# A comparison of density and maximum zone-centre phonon frequency without LO shift in crystals that contain antimony

Using UPET with PET-MAD-S 1.6, the density and maximum zone-centre phonon frequency without LO shift were calculated for 15 crystals that contain antimony, and the results are collected in the table below.

```
crystal             density (g/cm³)  max. phonon at Γ, no LO shift (cm⁻¹)
La5Sb3 (P6_3/mcm)              6.63                                   131
Ge3Sb5 (P4mm)                  6.06                                   187
SrSn2Sb2 (P-3m1)               5.61                                   125
Ga7Sb6As (R3m)                 5.47                                   255
AlGa2InSb4 (P3m1)              5.22                                   316
GaInSbP (Pmm2)                 5.16                                   303
Ga4SbAs2P (R3m)                5.11                                   353
Al2InBSb4 (P3m1)               4.96                                   518
Ga5SbAs2P2 (Imm2)              4.96                                   354
Al2Ga3Sb3As2 (R3m)             4.89                                   362
Al3Ga3Sb5P (P3m1)              4.66                                   375
Al7Sb5As2 (R3m)                4.07                                   358
Al4Sb2AsP (P3m1)               3.73                                   418
Al3SbAsP (Imm2)                3.54                                   401
Al4Ga4SbP7 (Pm)                3.53                                   449
```

On the whole, the density tends to be lower where the maximum zone-centre phonon frequency without LO shift is higher. Al2InBSb4 departs from this tendency: its maximum zone-centre phonon frequency without LO shift is higher than that of Al7Sb5As2 (518 cm⁻¹ against 358 cm⁻¹), yet its density is higher (4.96 g/cm³ against 4.07 g/cm³). Looking at the density, the two ends of the range are La5Sb3 with 6.63 g/cm³ and Al4Ga4SbP7 with 3.53 g/cm³. Taking only the 8 crystals that contain aluminium, the mean density comes out as 4.33 g/cm³, compared with 5.57 g/cm³ for the remaining ones.